Table of mean nearest-neighbour distance and density for crystals that contain copper

Calculations with PET-OMat-S in UPET 0.3.1 gave the mean nearest-neighbour distance and density of 12 crystals that contain copper shown in the table. Unlike the other columns, mean atomic mass does not come from the calculations but from the formula.

```
crystal	structure	mean atomic mass (u)	mean nearest-neighbour distance (Å)	density (g/cm³)
CuAuPdSn	P3m1	121	2.57	10.50
CoCuSb4	Fdd2	102	2.55	7.63
Al4Cu15	P4/mmm	56	2.55	7.33
CuPt2	I4/mcm	151	2.51	17.15
Al8CoCu2Ru	I4/mmm	42	2.47	4.31
ZnCu2SnTe3S	P1	91	2.45	5.60
Cu4As2S	P4/mmm	62	2.45	6.05
Sr2CuS3	P-6	56	2.44	2.97
Al3NiCu2	Fmm2	44	2.42	5.40
FeCuSe2	P3m1	69	2.37	5.39
GaInCu2S4	I-4	55	2.34	4.48
Na2CuO2	Immm	28	2.13	3.48
```

The data show a general tendency for density to increase as mean nearest-neighbour distance increases. Al8CoCu2Ru and Al3NiCu2 do not follow this tendency. The mean nearest-neighbour distance of Al8CoCu2Ru is larger (2.47 Å vs. 2.42 Å), yet its density is lower than that of Al3NiCu2 (4.31 g/cm³ vs. 5.40 g/cm³). The tendency also fails for Sr2CuS3 relative to GaInCu2S4. With mean nearest-neighbour distance values of 2.44 Å and 2.34 Å, Sr2CuS3 has the larger mean nearest-neighbour distance, whereas its density of 2.97 g/cm³ is lower than the value of 4.48 g/cm³ for GaInCu2S4. Mean nearest-neighbour distance ranges from 2.13 Å for Na2CuO2 to 2.57 Å for CuAuPdSn.